## Table of shear modulus and maximum atomic spin moment for crystals of two elements

This table collects calculated shear modulus and maximum atomic spin moment for 7 crystals of two elements, obtained with PBEsol in the unnamed code.

```
crystal	shear modulus (GPa)	max. spin moment of an atom (μB)
Co2B (antifluorite)	64	0.666
Ni3Pd (P6_3/mmc)	70	0.728
NiPd3 (Cu3Au type)	70	0.795
NdS (rock salt)	41	3.317
Gd2O3 (P-4m2)	46	6.754
SrEu (Cmmm)	8	7.114
LiGd (CsCl type)	17	7.246
```

Where the shear modulus is higher, the maximum atomic spin moment is usually smaller. NiPd3 has a higher shear modulus than Co2B (70 GPa against 64 GPa), yet its maximum atomic spin moment is larger: 0.795 μB against 0.666 μB.